Table of density of states near the Fermi level and formation energy for crystals of space group Fmm2

Using VASP with PBE, the density of states near the Fermi level and formation energy were calculated for 14 crystals of space group Fmm2. The table shows the results. The mean atomic mass follows from the chemical formula alone and did not need any calculation.

```json
[
  {"crystal": "W3GePb5", "mean atomic mass (u)": 184.46, "DOS within 0.2 eV of the Fermi level (states/eV per atom)": 0.7, "formation energy (eV/atom)": 0.8793},
  {"crystal": "Ag3W4", "mean atomic mass (u)": 151.28, "DOS within 0.2 eV of the Fermi level (states/eV per atom)": 0.6, "formation energy (eV/atom)": 0.4007},
  {"crystal": "Cu3W4", "mean atomic mass (u)": 132.29, "DOS within 0.2 eV of the Fermi level (states/eV per atom)": 0.7, "formation energy (eV/atom)": 0.2661},
  {"crystal": "CoNiCu", "mean atomic mass (u)": 60.39, "DOS within 0.2 eV of the Fermi level (states/eV per atom)": 1.3, "formation energy (eV/atom)": 0.1254},
  {"crystal": "Hf3Nb4", "mean atomic mass (u)": 129.58, "DOS within 0.2 eV of the Fermi level (states/eV per atom)": 1.5, "formation energy (eV/atom)": 0.0957},
  {"crystal": "Ni3W4", "mean atomic mass (u)": 130.21, "DOS within 0.2 eV of the Fermi level (states/eV per atom)": 0.8, "formation energy (eV/atom)": 0.0933},
  {"crystal": "V5W3Ge", "mean atomic mass (u)": 97.65, "DOS within 0.2 eV of the Fermi level (states/eV per atom)": 1.0, "formation energy (eV/atom)": -0.0384},
  {"crystal": "TaW2Mo2", "mean atomic mass (u)": 148.11, "DOS within 0.2 eV of the Fermi level (states/eV per atom)": 0.5, "formation energy (eV/atom)": -0.0504},
  {"crystal": "NbWMo", "mean atomic mass (u)": 124.23, "DOS within 0.2 eV of the Fermi level (states/eV per atom)": 0.5, "formation energy (eV/atom)": -0.0667},
  {"crystal": "WSiGe", "mean atomic mass (u)": 94.85, "DOS within 0.2 eV of the Fermi level (states/eV per atom)": 0.2, "formation energy (eV/atom)": -0.1006},
  {"crystal": "Cu2GeP2Cl2", "mean atomic mass (u)": 47.51, "DOS within 0.2 eV of the Fermi level (states/eV per atom)": 0.4, "formation energy (eV/atom)": -0.1215},
  {"crystal": "W3Si4Ge2", "mean atomic mass (u)": 89.90, "DOS within 0.2 eV of the Fermi level (states/eV per atom)": 0.1, "formation energy (eV/atom)": -0.1730},
  {"crystal": "CoNi2PtB2", "mean atomic mass (u)": 65.50, "DOS within 0.2 eV of the Fermi level (states/eV per atom)": 0.6, "formation energy (eV/atom)": -0.1897},
  {"crystal": "Al3SbAs2P2", "mean atomic mass (u)": 51.81, "DOS within 0.2 eV of the Fermi level (states/eV per atom)": 0.2, "formation energy (eV/atom)": -0.2495}
]
```

Looking at the formation energy column, the highest value belongs to W3GePb5 (0.8793 eV/atom) and the lowest to Al3SbAs2P2 (-0.2495 eV/atom). On the whole, the formation energy is higher where the mean atomic mass is higher. NbWMo goes against this tendency. Its mean atomic mass is higher than that of CoNiCu (124.23 u against 60.39 u), yet its formation energy, -0.0667 eV/atom, is lower than the 0.1254 eV/atom of CoNiCu.

Whether each of these crystals can be made is not shown by calculations of this kind, and a few of them exist only on paper.